Calculation results for niobium-doped crystals, distance to the site's neighbours, substitution energy and change in volume per atom

This table holds calculated distance to the site's neighbours, substitution energy and change in volume per atom for 7 niobium-doped crystals. The method was SevenNet-0+D3(BJ), run in SevenNet.

| crystal | crystal structure | defect | mean distance to neighbours (Å) | substitution energy (eV) | change in volume (%) |
|---|---|---|---|---|---|
| BaTiO3 | R3m | Nb-doped, cell of 35 atoms | 1.981 | 1.4 | 0.8 |
| WMoSi4 | P2 | Nb-doped, cell of 36 atoms | 2.630 | -0.5 | 0.7 |
| Hf3SeS5 | P3m1 | Nb-doped, cell of 36 atoms | 2.500 | 2.3 | -1.2 |
| Y2O3 | C2/m | Nb-doped, cell of 30 atoms | 2.359 | 4.9 | -1.2 |
| HfSeS | P2/m | Nb-doped, −3% biaxial strain in the (100) plane, cell of 24 atoms | 2.528 | 1.9 | -0.4 |
| ZrHfS4 | C2/m | Nb-doped, cell of 36 atoms | 2.481 | 2.1 | -1.4 |
| HfTi3O8 | P2 | Nb-doped, cell of 24 atoms | 2.037 | 1.7 | 1.9 |

The change in volume per atom ranges from -1.4 % for Nb-doped ZrHfS4 to 1.9 % for Nb-doped HfTi3O8. Crystals with a higher substitution energy mostly have a smaller change in volume per atom. Check Nb-doped HfTi3O8 and Nb-doped WMoSi4 for yourself. Nb-doped HfTi3O8 has the higher substitution energy (1.7 eV, against -0.5 eV for Nb-doped WMoSi4), yet its change in volume per atom (1.9 %) is larger than that of Nb-doped WMoSi4 (0.7 %).